**Films with (10-10) faces: minimum direct gap, ionisation energy and surface energy**

The table holds calculated minimum direct gap, ionisation energy and surface energy. It covers 7 films with (10-10) faces. The method is PBE, and the program is VASP 6.6.1.

| crystal | crystal structure | film | minimum direct gap (eV) | ionisation energy (eV) | surface energy (J/m²) |
|---|---|---|---|---|---|
| InSb(10-10) | wurtzite | 16.1 Å | 0.28 | 4.5 | 0.30 |
| MgZrN2(10-10) | R-3m | 4.7 Å | 0.39 | 3.6 | 2.35 |
| GaAs(10-10) | wurtzite | 10.6 Å | 0.84 | 4.9 | 0.48 |
| In6Sb3AsP2(10-10) | P31m | 6.7 Å | 1.10 | 5.0 | 0.35 |
| AlInSe3(10-10) | R32 | 3.9 Å | 1.32 | 5.9 | 0.03 |
| NaS(10-10) | P-62m | 4.4 Å | 1.56 | 3.5 | 0.39 |
| MgTe(10-10) | P6_422 | 6.5 Å | 2.20 | 5.3 | 0.30 |

The surface energy ranges from 0.03 J/m² for AlInSe3(10-10) to 2.35 J/m² for MgZrN2(10-10). A higher ionisation energy tends to go with a lower surface energy. In6Sb3AsP2(10-10) and InSb(10-10) are one exception to this. The ionisation energy of In6Sb3AsP2(10-10) is higher (5.0 eV against 4.5 eV). Its surface energy is higher (0.35 J/m² against 0.30 J/m²). The mean surface energy is 0.23 J/m² for the 3 crystals that contain indium. For the remaining crystals it is 0.88 J/m².